The table lists the surface energy, electron affinity and mean nearest-neighbour distance of 9 films that contain oxygen, calculated with WC in SIESTA 5.4.2.

| crystal | crystal structure | film | surface energy (J/m²) | electron affinity (eV) | mean nearest-neighbour distance (Å) |
|---|---|---|---|---|---|
| CO2(001) | P4_12_12 | 12.7 Å | -0.151 | 3.5 | 1.36 |
| LaVO4(100) | I4_1/amd | 11.3 Å | 0.481 | 4.1 | 1.83 |
| BaO(001) | rock salt | 8.2 Å | 0.566 | 0.3 | 2.67 |
| Cd2Ag3BiO6(010) | C2/m | 5.1 Å | 0.662 | 5.1 | 2.09 |
| La4Y2O9(001) | C2/m | 8.8 Å | 0.735 | 0.8 | 2.29 |
| LaNbO4(001) | I4_1/a | 8.6 Å | 0.774 | 3.0 | 1.96 |
| SnSiO4(010) | Cmmm | 12.9 Å | 1.252 | 6.2 | 1.86 |
| CaO2(010) | C2/c | 5.3 Å | 1.518 | 0.9 | 1.76 |
| LiAlO2(001) | P4_12_12 | 9.4 Å | 1.850 | 2.6 | 1.78 |

The mean nearest-neighbour distance shows no systematic dependence on the surface energy for these crystals.